Worked example: defect formation energy and maximum shift of a host atom of point defects in crystals that contain arsenic

Consider 10 point defects in crystals that contain arsenic. For each of them, defect formation energy and maximum shift of a host atom were calculated with PET-OMat-S, using UPET, and the results are collected in the table.

```
crystal     crystal structure                                                                      defect  defect formation energy (eV)  max. shift of a host atom (Å)
Ga3SbAsP                 P3m1                   P-on-Ga antisite (next to 1 P and 3 Sb), cell of 24 atoms                          1.53                           0.08
GaAs              zinc blende                                           Cu interstitial, cell of 33 atoms                          1.51                           0.08
AlAs                 wurtzite                                         As-on-Al antisite, cell of 36 atoms                          3.07                           0.13
AlGaSbAs                 P3m1                                         As-on-Sb antisite, cell of 36 atoms                         -0.66                           0.14
AlGaIn2As4              P-42m                                         Al-on-In antisite, cell of 32 atoms                         -0.48                           0.14
TaAsBr                      –                                         As vacancy, sheet, cell of 35 atoms                          1.47                           0.25
GaB2As3                  P3m1                                            H interstitial, cell of 25 atoms                          1.27                           0.27
Ga2SbAs                   R3m                                            H interstitial, cell of 33 atoms                          1.01                           0.48
Ga3Sb2As                 P3m1                                                As vacancy, cell of 23 atoms                          2.44                           0.89
AlInAsP                   R3m  P interstitial, −1.5% biaxial strain in the (0001) plane, cell of 29 atoms                          2.24                           1.16
```

Plotted against each other, defect formation energy and maximum shift of a host atom would show no clear trend in this table.

For these neutral defects, the energies correspond to exchanging atoms with the pure elements.